### Effective electron mass and ionisation energy of sheets that contain bismuth

This table gives calculated values of the effective electron mass and ionisation energy for 7 sheets that contain bismuth. The calculations used rVV10 as implemented in the unnamed plane-wave code.

<table>
<tr><th>crystal</th><th>form</th><th>electron mass (mₑ)</th><th>ionisation energy (eV)</th></tr>
<tr><td>BiSbTeSe2</td><td>2 layers</td><td>0.09</td><td>5.58</td></tr>
<tr><td>Bi2Te3</td><td>single layer</td><td>0.08</td><td>5.50</td></tr>
<tr><td>Bi3SbTe6</td><td>single layer</td><td>0.09</td><td>5.46</td></tr>
<tr><td>GeBiTe3</td><td>2 layers</td><td>0.09</td><td>5.19</td></tr>
<tr><td>SiBiTe3</td><td>3 layers</td><td>0.10</td><td>5.11</td></tr>
<tr><td>GeBi2Te4</td><td>2 layers</td><td>0.10</td><td>5.06</td></tr>
<tr><td>SnBiSbTe4</td><td>2 layers</td><td>0.10</td><td>5.00</td></tr>
</table>

As a rule, a larger effective electron mass goes with a lower ionisation energy, though the pattern is not strict. One counterexample is BiSbTeSe2, whose effective electron mass of 0.09 mₑ is larger than that of Bi2Te3 (0.08 mₑ), although its ionisation energy, 5.58 eV, is higher than the 5.50 eV of Bi2Te3. Among these crystals, the ionisation energy is highest for BiSbTeSe2 and lowest for SnBiSbTe4, at 5.58 eV and 5.00 eV respectively.